## Films that contain sulfur: electron affinity, band gap and ionisation energy

The table lists electron affinity, band gap and ionisation energy for 9 films that contain sulfur. I calculated all values with HSE06 in VASP 6.6.1. The structures were relaxed beforehand with PBEsol.

\begin{tabular}{lrrrrr}
\hline
crystal & crystal structure & film & electron affinity (eV) & band gap (eV) & ionisation energy (eV) \\
\hline
KGdS2(11-20) & R-3m & 8.1 Å & 1.92 & 3.21 & 5.13 \\
CdS(110) & zinc blende & 8.3 Å & 3.89 & 2.74 & 6.63 \\
CdHgTeS(11-20) & P3m1 & 4.4 Å & 3.41 & 2.67 & 6.09 \\
CuAgS(100) & Cmcm & 7.8 Å & 3.79 & 2.52 & 6.31 \\
Hg2SeS(010) & Cm & 10.6 Å & 4.52 & 1.47 & 5.99 \\
GePbSeS(100) & Pmn2\_1 & 8.0 Å & 3.62 & 1.42 & 5.04 \\
AgBiS2(11-20) & R-3m & 6.2 Å & 4.26 & 1.29 & 5.55 \\
Pb2SeS(11-20) & P3m1 & 6.3 Å & 3.94 & 0.98 & 4.92 \\
PtSnS(001) & P2\_13 & 12.2 Å & 4.39 & 0.37 & 4.76 \\
\hline
\end{tabular}

The ionisation energy and the band gap tend to rise together in this table. CuAgS(100) and KGdS2(11-20) go against this. CuAgS(100) has the higher ionisation energy (6.31 eV against 5.13 eV), yet its band gap is smaller: 2.52 eV against 3.21 eV.